# Maximum gap near the Fermi level and maximum atomic spin moment in point defects in crystals that contain tantalum

With LDA in SIESTA, we calculate the maximum gap near the Fermi level and maximum atomic spin moment of 12 point defects in crystals that contain tantalum and list them below. All structures here are relaxed beforehand with PBEsol.

| crystal | crystal structure | defect | max. gap near the Fermi level (eV) | max. spin moment of an atom (μB) |
|---|---|---|---|---|
| Ta2O5 | Cmmm | 20% N | 0.8 | 0.8 |
| TaCu2AgSe4 | P-42m | Mo-doped, cell of 32 atoms | 1.0 | 0.7 |
| TaNbO5 | Pmc2_1 | N-doped, cell of 28 atoms | 1.1 | 0.6 |
| Ta3NbO10 | Amm2 | N-doped, cell of 28 atoms | 1.2 | 0.6 |
| Li3TaO4 | C2/c | P-doped, cell of 32 atoms | 1.6 | 0.6 |
| K2TaSbO6 | Fm-3m | N-doped, cell of 40 atoms | 1.6 | 0.6 |
| Na2TaNbO6 | R-3 | Nb vacancy, cell of 39 atoms | 1.7 | 0.6 |
| BaTaAlPbO6 | F-43m | N-doped, cell of 30 atoms | 2.2 | 0.7 |
| Li2TaNbO6 | R3 | Nb vacancy, cell of 39 atoms | 2.2 | 0.9 |
| TaAlO4 | P2/c | Mo-doped, cell of 24 atoms | 2.2 | 0.7 |
| LiTaO3 | Cmcm | N-doped, cell of 30 atoms | 2.4 | 0.7 |
| TaNbAl2O8 | Cm | Al vacancy (site 1 of 2), cell of 35 atoms | 3.3 | 0.5 |

Across the table, the maximum gap near the Fermi level and the maximum atomic spin moment vary without a clear pattern between them. If we take the 3 crystals that contain aluminium, their maximum gap near the Fermi level averages 2.6 eV. The rest average 1.5 eV. The maximum gap near the Fermi level is largest for the Al vacancy in TaNbAl2O8 and smallest for Ta2O5 with 20% N: 3.3 eV against 0.8 eV.